Substitution energy and density of states near the Fermi level of selected gallium-doped crystals

The table below lists substitution energy and density of states near the Fermi level for 9 gallium-doped crystals, calculated with PBE in GPAW 26.7.0.

| crystal | crystal structure | defect | substitution energy (eV) | DOS within 0.4 eV of the Fermi level (states/eV per atom) |
|---|---|---|---|---|
| Ti2SnC | P6_3/mmc | Ga-doped, cell of 32 atoms | -0.3 | 0.454 |
| Si3Ge4Sn | R3m | Ga-doped, cell of 32 atoms | -0.2 | 0.091 |
| PdRuSi4 | R-3m | Ga-doped, cell of 24 atoms | 0.1 | 0.394 |
| Al6Re | Cmcm | Ga-doped, cell of 28 atoms | 0.2 | 0.250 |
| Al5W | P6_322 | Ga-doped, cell of 36 atoms | 0.3 | 0.186 |
| Pt4SiGe | C2/m | Ga-doped, cell of 24 atoms | 0.5 | 0.291 |
| W3Si5Ge | Imm2 | Ga-doped, cell of 27 atoms | 0.5 | 0.192 |
| Al3Ru2 | I4/mmm | Ga-doped, cell of 25 atoms | 0.6 | 0.323 |
| TaAlB4 | Pmmm | Ga-doped, cell of 24 atoms | 1.8 | 0.201 |

Knowing the substitution energy of a crystal here tells you little about its density of states near the Fermi level. The energies are for neutral defects, and atoms added or removed are exchanged with the pure elements.